Let's start with the table. It holds the minimum direct gap, electron affinity and ionisation energy of 10 films that contain magnesium, all computed with HSE06@PBE in GPAW. The geometry of each crystal comes from an earlier relaxation with PBEsol.

| crystal | crystal structure | film | minimum direct gap (eV) | electron affinity (eV) | ionisation energy (eV) |
|---|---|---|---|---|---|
| MgZnHF3(110) | Cmcm | 13.5 Å | 7.13 | 2.09 | 9.22 |
| Mg2P2O7(110) | C2/m | 15.0 Å | 6.87 | 1.90 | 8.73 |
| Mg3H2Br2Cl2(100) | – | 7 Å, Br at the surface | 5.45 | 2.72 | 8.09 |
| MgZn2CdO4(010) | Cm | 5.0 Å | 3.12 | 3.94 | 7.06 |
| MgCdS2(11-20) | P3m1 | 6.1 Å | 3.57 | 3.32 | 6.89 |
| MgZnCd2S4(11-20) | P3m1 | 6.0 Å | 3.40 | 3.39 | 6.79 |
| MgCdTeS(11-20) | P3m1 | 8.6 Å | 2.69 | 3.65 | 6.34 |
| MgZnTe2(11-20) | R3m | 4.4 Å | 3.39 | 2.76 | 6.15 |
| Mg5Zn2O7(001) | C2/m | 13.2 Å | 4.39 | 2.22 | 5.92 |
| CaMgS2(11-20) | R-3m | 7.7 Å | 3.31 | 2.16 | 5.47 |

As a rough pattern, crystals with a larger minimum direct gap tend to have a smaller electron affinity, though not every pair follows it. MgCdS2(11-20) and CaMgS2(11-20) go against the trend. MgCdS2(11-20) has the larger minimum direct gap of the two (3.57 eV versus 3.31 eV), but its electron affinity of 3.32 eV is larger than the 2.16 eV we get for CaMgS2(11-20). Group the crystals into those that contain cadmium, 4 of them, and the others. The mean electron affinity is 3.58 eV for the first group and 2.31 eV for the second. The electron affinity is largest for MgZn2CdO4(010) (3.94 eV) and smallest for Mg2P2O7(110) (1.90 eV).